# Calculated Young's modulus, elastic constant C33 and elastic constant C13 of crystals that contain selenium

The table gives calculated values for 7 crystals that contain selenium. It shows the Young's modulus, elastic constant C33 and elastic constant C13. We used PBE+D3(BJ) in GPAW for all of them.

```
crystal           Young's modulus (GPa)  C33 (GPa)  C13 (GPa)
Li2Be2SeC (P4mm)                  136.5        165      27.35
ReSeS (P-6m2)                      74.6         73      27.59
Bi2Se3 (R-3m)                      61.2         47      25.82
Ga2TeSe (P-6m2)                    44.4         38      10.93
In2SeS (P3m1)                      41.8         37      14.51
GaInTeSe (P3m1)                    39.9         38      12.01
CdSe (P4/nmm)                      37.7         29      25.91
```

There is a trend in the table. Crystals with a higher elastic constant C33 tend to have a higher Young's modulus. GaInTeSe does not fit the trend when compared with In2SeS. It has the higher elastic constant C33 of the two (38 GPa and 37 GPa). However, its Young's modulus is lower (39.9 GPa and 41.8 GPa). Of all the crystals, Li2Be2SeC has the highest Young's modulus (136.5 GPa). CdSe has the lowest Young's modulus (37.7 GPa).